For 10 crystals that contain caesium we calculated the minimum direct gap and volume per atom with PBEsol, using the unnamed code. The results are collected in the table below. The column for mean atomic mass requires no calculation, since it is fixed by the formula of each crystal.

| crystal | structure | minimum direct gap (eV) | volume per atom (Å³) | mean atomic mass (u) |
|---|---|---|---|---|
| Cs2MnCl6 | Fm-3m | 1.5 | 28.80 | 59.3 |
| Cs2NaBiF6 | Fm-3m | 5.2 | 19.16 | 61.2 |
| CsBr | zinc blende | 4.3 | 64.41 | 106.4 |
| Cs2NaInH6 | Fm-3m | 1.6 | 16.62 | 41.0 |
| Cs2NaScCl6 | Fm-3m | 4.0 | 28.27 | 54.6 |
| CsAuF4 | Immm | 2.7 | 19.12 | 67.6 |
| Cs2AgBiBr6 | Fm-3m | 2.2 | 35.00 | 106.2 |
| CsCaBr3 | cubic perovskite | 4.7 | 35.88 | 82.5 |
| CsBr | CsCl type | 4.5 | 38.17 | 106.4 |
| Cs2Se | Pnma | 1.9 | 42.48 | 114.9 |

The minimum direct gap gives no useful indication of the mean atomic mass for the crystals listed here. The largest minimum direct gap in the table is that of Cs2NaBiF6 (5.2 eV), and the smallest is that of Cs2MnCl6 (1.5 eV).